Below are density and mean nearest-neighbour distance for 10 crystals of space group Imm2. These are calculated values, obtained with r2SCAN+SOC in the unnamed code. Unlike the other columns, the mean atomic mass follows directly from the formula.

```
crystal	density (g/cm³)	mean atomic mass (u)	mean nearest-neighbour distance (Å)
HfAu7Pt	18.538	194.7	2.805
W4SiGe7	11.845	106.0	2.648
W4Si3Ge5	11.337	98.6	2.624
W4Si7Ge	10.211	83.7	2.582
Cd3SeS2	5.024	80.1	2.561
Zn3SeS2	4.564	56.5	2.351
Be4HgSe4S	5.207	58.5	2.251
Nb2CN	7.868	53.0	2.228
HfTaMoC3	12.107	81.9	2.223
HfTaVC3	11.368	74.4	2.186
```

Where the mean atomic mass is higher, the mean nearest-neighbour distance is mostly larger too. Compare HfTaMoC3 with Zn3SeS2. The mean atomic mass is 81.9 u for HfTaMoC3 and 56.5 u for Zn3SeS2. The mean nearest-neighbour distance is 2.223 Å for HfTaMoC3 and 2.351 Å for Zn3SeS2, so HfTaMoC3 has the smaller mean nearest-neighbour distance despite its higher mean atomic mass. The mean nearest-neighbour distance ranges from 2.186 Å for HfTaVC3 to 2.805 Å for HfAu7Pt.